## Formation energy and lattice parameter a: results for crystals of space group I4_1/amd that contain nitrogen

We ran PET-MAD-S 1.6 calculations in UPET 0.3.1 for 12 crystals of space group I4_1/amd that contain nitrogen. The table shows the resulting formation energy and lattice parameter a.

| crystal | formation energy (eV/atom) | a (Å) |
|---|---|---|
| BaAg4N2 | 0.2728 | 4.056 |
| BaNa4N2 | 0.0016 | 4.537 |
| W2N | -0.0983 | 4.268 |
| Mo2N | -0.3279 | 4.256 |
| BaLi4N2 | -0.5216 | 3.833 |
| Ta2N | -0.9413 | 4.370 |
| V2N | -1.0386 | 3.972 |
| ScInN2 | -1.0563 | 4.578 |
| Ti2N | -1.4761 | 4.156 |
| ZrNbN2 | -1.5336 | 4.514 |
| TiNbN2 | -1.5735 | 4.329 |
| ScAlN2 | -1.7481 | 4.350 |

ScInN2 has the largest lattice parameter a, at 4.578 Å. BaLi4N2 has the smallest lattice parameter a, at 3.833 Å. In this set, the formation energy does not follow the lattice parameter a in any clear way. With 4.537 Å and 4.514 Å, BaNa4N2 and ZrNbN2 are nearly equal in lattice parameter a. Their formation energy is not: 0.0016 eV/atom versus -1.5336 eV/atom.